### Crystals of space group P-6m2 that contain sulfur: lattice parameter a and maximum zone-centre phonon frequency without LO shift

This table holds calculated values of the lattice parameter a and maximum zone-centre phonon frequency without LO shift for 9 crystals of space group P-6m2 that contain sulfur. The calculations were done in SevenNet at the SevenNet-0 level. We should keep in mind that the mean atomic mass comes from the formula alone, not from the calculations.

```
crystal     a (Å)  max. phonon at Γ, no LO shift (cm⁻¹)  mean atomic mass (u)
K2VCS        3.51                                 508.7                    35
BeGa2P2S     3.79                                 880.2                    40
Y2BeP2S      4.11                                 805.6                    47
NiCu2S3      3.78                                 381.9                    47
AlGaIn2S6    4.05                                 383.8                    52
VIn2CS       3.45                                 488.6                    65
Cd2SeS       3.98                                 214.8                    84
MgPbSeS      3.97                                 308.1                    86
HgPb5Se2S4   5.13                                 242.8                   127
```

Crystals with a higher maximum zone-centre phonon frequency without LO shift mostly have a lower mean atomic mass, although this is a tendency rather than a strict rule. Compare VIn2CS with NiCu2S3. Although the maximum zone-centre phonon frequency without LO shift of VIn2CS (488.6 cm⁻¹) is higher than that of NiCu2S3 (381.9 cm⁻¹), the mean atomic mass of VIn2CS (65 u) is higher than that of NiCu2S3 (47 u). BeGa2P2S has the highest maximum zone-centre phonon frequency without LO shift of the table, 880.2 cm⁻¹. At the other end is Cd2SeS, with 214.8 cm⁻¹. Averaged over the 3 crystals that contain selenium, the maximum zone-centre phonon frequency without LO shift is 255.2 cm⁻¹, compared with 574.8 cm⁻¹ for the remaining crystals.